We calculated the volume per atom, formation energy and density of 11 crystals of space group Cm that contain carbon with PET-MAD-S 1.6 in UPET. The table reports the results.

| crystal | volume per atom (Å³) | formation energy (eV/atom) | density (g/cm³) |
|---|---|---|---|
| Si3C2 | 11.9 | 0.05 | 3.0 |
| Si3Ge2C7 | 11.5 | 0.59 | 3.8 |
| Al8Si2GeC3 | 15.9 | 0.10 | 2.8 |
| Ta2Nb2CN3 | 11.0 | -1.08 | 11.4 |
| Si5GePbC5 | 13.1 | 0.37 | 5.1 |
| TaSi4Ge4C | 19.3 | 0.31 | 5.1 |
| ZrHf5C3N3 | 12.2 | -1.59 | 12.1 |
| Hf4TaNb2C7 | 11.8 | -0.97 | 11.7 |
| ZrHf5C5N | 12.5 | -1.29 | 11.7 |
| Si2Ge3Sn2C | 21.5 | 0.41 | 5.1 |
| HfSiCN | 11.1 | -0.57 | 8.7 |

On the whole, the crystals with the higher formation energy are those with the lower density. Si5GePbC5 and Si3C2 form an exception. The formation energy of Si5GePbC5 (0.37 eV/atom) is higher than that of Si3C2 (0.05 eV/atom). Even so, the density of Si5GePbC5 (5.1 g/cm³) is higher than that of Si3C2 (3.0 g/cm³). At 0.59 eV/atom, the formation energy of Si3Ge2C7 is the highest in the table. At the other end stands ZrHf5C3N3, with -1.59 eV/atom.